**Transverse speed of sound, longitudinal speed of sound and formation energy across crystals that contain indium**

What follows is a table of 10 crystals that contain indium, each given with its transverse speed of sound, longitudinal speed of sound and formation energy. None of these figures was measured: they come from calculations with r2SCAN, carried out in VASP 6.6.1. A calculation of this type cannot establish that a crystal can be made, and some of those considered here are so far known only from theory.

\begin{tabular}{lrrrr}
\hline
crystal & structure & transverse speed of sound (km/s) & longitudinal speed of sound (km/s) & formation energy (eV/atom) \\
\hline
Al2In2BiAs3 & Pm & 2.427 & 4.319 & -0.3465 \\
GaInP2 & P3m1 & 3.091 & 5.435 & -0.3966 \\
AlIn3P4 & P-43m & 2.995 & 5.416 & -0.4558 \\
InN & rock salt & 3.590 & 6.256 & 0.0441 \\
GaInAs2 & P4/mmm & 2.360 & 4.365 & 0.1868 \\
GaIn2P3 & P3m1 & 2.948 & 5.288 & -0.3847 \\
GaIn2Sb2P & I-4m2 & 2.357 & 4.189 & -0.2424 \\
InBPN & P3m1 & 3.970 & 6.928 & -0.2565 \\
Sc3InN4 & Pm-3m & 5.177 & 8.596 & -1.6077 \\
Sc2InN3 & P-3m1 & 4.749 & 8.094 & -1.4369 \\
\hline
\end{tabular}

Among these crystals, Sc3InN4 has the highest transverse speed of sound, at 5.177 km/s, and GaIn2Sb2P the lowest, at 2.357 km/s. Read row by row, the table suggests that the longitudinal speed of sound mostly follows the transverse speed of sound upward. The trend fails for Al2In2BiAs3 against GaInAs2: Al2In2BiAs3 leads in transverse speed of sound (2.427 km/s against 2.360 km/s), but its longitudinal speed of sound is lower (4.319 km/s against 4.365 km/s). A mean transverse speed of sound of 4.372 km/s is found for the 4 entries that contain nitrogen, compared with 2.696 km/s for the rest.